Maximum atomic spin moment and density of states near the Fermi level of single layers: calculated values

For 13 single layers, the maximum atomic spin moment and density of states near the Fermi level given here were obtained from calculations with PBEsol, performed in CP2K.

```
crystal    max. spin moment of an atom (μB)  DOS within 0.2 eV of the Fermi level (states/eV per atom)
HfVSeS3                                 1.3                                                        0.4
FeICl                                   3.5                                                        0.8
Hf2MoSnS8                               0.5                                                        0.4
FeRuTeC                                 1.6                                                        0.7
MnBrO                                   4.0                                                        0.4
VSeS                                    1.0                                                        0.4
VPtSn2S8                                1.2                                                        0.3
MnFeP2O6                                4.8                                                        0.5
NiTe                                    0.1                                                        1.1
MnFeP2Te6                               4.3                                                        0.3
Cr3Se4                                  4.0                                                        0.4
VS2                                     1.0                                                        0.4
V2SeS3                                  0.9                                                        0.5
```

Within this table, the maximum atomic spin moment and the density of states near the Fermi level show no clear relation to each other.